### Films with (110) faces: mean nearest-neighbour distance and density of states near the Fermi level

Calculated with r2SCAN in the unnamed code, the mean nearest-neighbour distance and density of states near the Fermi level of 16 films with (110) faces are listed here.

| crystal | crystal structure | film | mean nearest-neighbour distance (Å) | DOS within 0.2 eV of the Fermi level (states/eV per atom) |
|---|---|---|---|---|
| Hf2TiC3(110) | I4/mmm | 6.8 Å | 2.20 | 0.167 |
| Ru(110) | fcc | 16.0 Å | 2.61 | 1.099 |
| Ca(110) | fcc | 5.9 Å | 3.79 | 1.531 |
| La2BiTe(110) | I4_1/amd | 9.2 Å | 3.21 | 0.596 |
| AlNiCu2(110) | F-43m | 4.0 Å | 2.42 | 0.480 |
| Cu(110) | – | 9 Å, Cu at the surface | 2.47 | 0.273 |
| InAs(110) | rock salt | 12.0 Å | 2.75 | 0.463 |
| YPt2Ge2(110) | P4/nmm | 6.3 Å | 2.58 | 0.604 |
| ZrSi2(110) | Fddd | 4.4 Å | 2.49 | 0.361 |
| ZrN(110) | rock salt | 14.5 Å | 2.23 | 0.367 |
| Li2PtSb(110) | F-43m | 9.0 Å | 2.62 | 0.272 |
| Ti2TaBi(110) | P4/mmm | 12.3 Å | 2.80 | 0.808 |
| Li5Cd2(110) | – | 11 Å, Cd at the surface | 2.87 | 0.483 |
| Hf3CN2(110) | I4/mmm | 4.6 Å | 2.20 | 0.440 |
| TiTaSi4(110) | – | 8 Å, Si at the surface | 2.51 | 0.489 |
| Th(110) | fcc | 8.8 Å | 3.42 | 1.396 |

Broadly, mean nearest-neighbour distance rises with density of states near the Fermi level. AlNiCu2(110) and Li2PtSb(110) go against this tendency. The density of states near the Fermi level of AlNiCu2(110) is 0.480 states/eV per atom and that of Li2PtSb(110) is 0.272 states/eV per atom, but the mean nearest-neighbour distance of AlNiCu2(110), 2.42 Å, is smaller than that of Li2PtSb(110), 2.62 Å. Mean nearest-neighbour distance values of 2.61 Å for Ru(110) and 2.87 Å for Li5Cd2(110) give another exception: the mean nearest-neighbour distance of Ru(110) is smaller, although its density of states near the Fermi level is higher (1.099 states/eV per atom against 0.483 states/eV per atom).